### How point defects in crystals that contain indium compare in maximum shift of a host atom, outward shift of the neighbours and maximum gap near the Fermi level

Here we compare 8 point defects in crystals that contain indium by their maximum shift of a host atom, outward shift of the neighbours and maximum gap near the Fermi level. Every value comes from an r2SCAN calculation in VASP.

```
crystal,crystal structure,defect,max. shift of a host atom (Å),mean outward shift of neighbours (Å),max. gap near the Fermi level (eV)
In4As3P,R3m,"In vacancy (site 4 of 4), cell of 31 atoms",0.33,-0.2,0.3
AlGaIn2P4,R3m,"Ga-on-In antisite (site 2 of 2), cell of 32 atoms",0.15,-0.1,1.3
AlGaIn2Sb4,P-4m2,"Ga-on-In antisite, cell of 32 atoms",0.13,-0.1,0.4
Y2Sc2InN5,R3m,"Sc-on-Y antisite (site 1 of 2), cell of 30 atoms",0.08,-0.1,1.0
Sc4InN5,R-3m,"N vacancy (site 2 of 3), cell of 29 atoms",0.12,0.0,0.6
In2AsP,R3m,"As-on-P antisite, cell of 28 atoms",0.06,0.1,0.5
GaInAs2,P-4m2,"In-on-Ga antisite, cell of 32 atoms",0.14,0.1,0.3
Al2In4SbAs5,Cm,"In-on-Al antisite (next to 4 As), cell of 36 atoms",0.16,0.1,0.6
```

The maximum gap near the Fermi level and the maximum shift of a host atom show no clear relation in this table. The mean maximum gap near the Fermi level reaches 0.4 eV in the 4 crystals that contain arsenic and 0.8 eV in the remaining crystals.